Results for crystals of space group P4/nmm: density, volume per atom and Debye temperature

For 8 crystals of space group P4/nmm, we calculated density, volume per atom and Debye temperature with PBEsol as implemented in VASP, and the results are collected below.

```
crystal  density (g/cm³)  volume per atom (Å³)  elastic Debye temperature (K)
RbZnBi             6.192                32.164                            134
ThSeO              9.711                18.639                            329
NaSrP              2.442                32.086                            224
ZrSeO              7.046                14.627                            474
ZrCuPb2           11.168                21.157                            203
BaSrF4             4.741                17.566                            318
SrCdF4             5.277                14.478                            318
MoO3               4.268                14.000                            581
```

The Debye temperature and the volume per atom tend to move in opposite directions: where the Debye temperature is higher, the volume per atom is mostly smaller. Look at ThSeO and SrCdF4 to see that the rule is not strict: ThSeO has a higher Debye temperature (329 K against 318 K), but a larger volume per atom (18.639 Å³ against 14.478 Å³). A mean Debye temperature of 461 K holds for the 3 crystals that contain oxygen, while the rest average 239 K.